The bulk modulus and shear modulus of crystals that contain silver from calculation

We start with 8 crystals that contain silver. Their bulk modulus and shear modulus were calculated with PET-OMAD-S in UPET, and the table shows the results.

\begin{tabular}{lrrr}
\hline
crystal & structure & bulk modulus (GPa) & shear modulus (GPa) \\
\hline
Cu6Ag & C2/m & 147.1 & 44.0 \\
Hf4ZnAl2Ga4Ag & P-1 & 119.0 & 75.0 \\
Cu3Ag3SnSb & Pmm2 & 99.2 & 30.5 \\
Al4CuAg & P4/mmm & 84.5 & 34.0 \\
InAgPBr & P2/m & 60.5 & 17.5 \\
AgCl & rock salt & 53.4 & 8.0 \\
AgInTe2 & R3m & 39.9 & 10.6 \\
NaLiAg6I8 & F-43m & 24.3 & 4.2 \\
\hline
\end{tabular}

As a rule, though not without exceptions, the crystals whose bulk modulus is higher also have a higher shear modulus. Not every pair follows this pattern. Compare Cu6Ag and Hf4ZnAl2Ga4Ag: Cu6Ag has the higher bulk modulus, 147.1 GPa to 119.0 GPa, and still its shear modulus, 44.0 GPa, is lower than the 75.0 GPa of Hf4ZnAl2Ga4Ag. The shear modulus ranges from 4.2 GPa for NaLiAg6I8 up to 75.0 GPa for Hf4ZnAl2Ga4Ag.